# Results for point defects in crystals that contain germanium: change in volume per atom, distance to the site's neighbours and gap between filled and empty levels

We calculated change in volume per atom, distance to the site's neighbours and gap between filled and empty levels for 12 point defects in crystals that contain germanium. All values come from HSE06 calculations carried out in the unnamed code.

```
crystal        crystal structure                      defect  change in volume (%)  mean distance to neighbours (Å)  gap between filled and empty levels (eV)
In2Ge2O7                    C2/m                      25% Si                −2.098                            1.637                                      4.07
Cu2GeO4                 I4_1/amd  Si-doped, cell of 28 atoms                −0.834                            1.648                                      3.21
GeTe                         R3m  Nb-doped, cell of 54 atoms                −0.625                            2.944                                      0.75
CdGeP2                     I-42d  Si-doped, cell of 40 atoms                −0.577                            2.263                                      1.77
Cu2GeTeS2                   Imm2   P-doped, cell of 30 atoms                −0.141                            2.264                                      0.00
CdAg2GeTe2Se2                 C2  Mg-doped, cell of 32 atoms                 0.837                            2.704                                      0.00
ZnCu2GeS4                 Pmn2_1                      25% Ga                 0.974                            2.310                                      0.00
GeN2                        Pa-3                     6.25% F                 1.919                            2.016                                      3.55
BaGeB2O6                     R-3                    12.5% Al                 2.038                            1.754                                      5.87
ZnGeO3                      Pnma   S-doped, cell of 40 atoms                 3.722                            2.237                                      3.19
MgGeN2                    Pna2_1   P-doped, cell of 32 atoms                 4.341                            2.306                                      3.41
Ga4GeO8                     C2/m  Pb-doped, cell of 26 atoms                 6.581                            2.248                                      0.00
```

The largest distance to the site's neighbours in the table belongs to Nb-doped GeTe (2.944 Å), the smallest to In2Ge2O7 with 25% Si (1.637 Å). Crystals with a larger distance to the site's neighbours tend to have a smaller gap between filled and empty levels, though not in every case. A departure from this pattern is seen for P-doped MgGeN2 and Pb-doped Ga4GeO8. Their distances to the site's neighbours are 2.306 Å and 2.248 Å, so P-doped MgGeN2 has the larger distance to the site's neighbours, but the gaps between filled and empty levels are 3.41 eV and 0.00 eV, so the gap between filled and empty levels of P-doped MgGeN2 is larger. ZnCu2GeS4 with 25% Ga and P-doped MgGeN2 have nearly the same distance to the site's neighbours (2.310 Å and 2.306 Å), yet their gaps between filled and empty levels differ clearly: 0.00 eV and 3.41 eV. Of the crystals in the table, 3 contain tellurium. Their mean distance to the site's neighbours is 2.637 Å, against 2.047 Å for the others.